### Longitudinal speed of sound, transverse speed of sound and shear modulus computed for crystals of space group R-3m

Here are 17 crystals of space group R-3m with their longitudinal speed of sound, transverse speed of sound and shear modulus. The values were calculated with MACE-MPA-0, using MACE 0.3.16. The mean atomic mass column did not need any calculation, since it comes straight from the chemical formula.

| crystal | mean atomic mass (u) | longitudinal speed of sound (km/s) | transverse speed of sound (km/s) | shear modulus (GPa) |
|---|---|---|---|---|
| LuYHg6 | 183.43 | 2.34 | 0.907 | 11 |
| NaCu3O2 | 40.94 | 4.15 | 1.155 | 6 |
| Cd3BiO8 | 56.18 | 2.97 | 1.688 | 14 |
| SrMgTe2 | 91.78 | 3.71 | 2.053 | 20 |
| Cu4Pt | 89.85 | 4.54 | 2.284 | 60 |
| Ni3PtSi8 | 49.65 | 5.86 | 2.483 | 36 |
| Co3AgW2 | 108.72 | 5.16 | 2.639 | 94 |
| MnW3 | 151.61 | 5.18 | 2.744 | 125 |
| MnS | 43.50 | 4.77 | 2.770 | 33 |
| CoNiSi2Ge2 | 53.18 | 5.90 | 2.842 | 50 |
| Si3Sn | 50.74 | 5.63 | 2.943 | 31 |
| TiAl3Co3Mo | 50.20 | 5.98 | 3.084 | 60 |
| Fe4Ni | 56.41 | 5.85 | 3.105 | 77 |
| BaGeO3 | 51.59 | 5.42 | 3.128 | 61 |
| La4ZrHf3O14 | 63.92 | 6.22 | 3.425 | 86 |
| La4HfTi3O14 | 50.08 | 6.85 | 3.684 | 84 |
| Sc4VN5 | 30.08 | 9.47 | 5.711 | 151 |

There is a tendency for a higher transverse speed of sound to go with a higher longitudinal speed of sound. It is a tendency, not a strict rule. Compare BaGeO3 with CoNiSi2Ge2: the transverse speed of sound is 3.128 km/s for BaGeO3 and 2.842 km/s for CoNiSi2Ge2, so BaGeO3 has the higher transverse speed of sound. Even so, its longitudinal speed of sound of 5.42 km/s is lower than the 5.90 km/s of CoNiSi2Ge2. Sc4VN5 has the highest transverse speed of sound in the table, at 5.711 km/s. The lowest transverse speed of sound belongs to LuYHg6, at 0.907 km/s.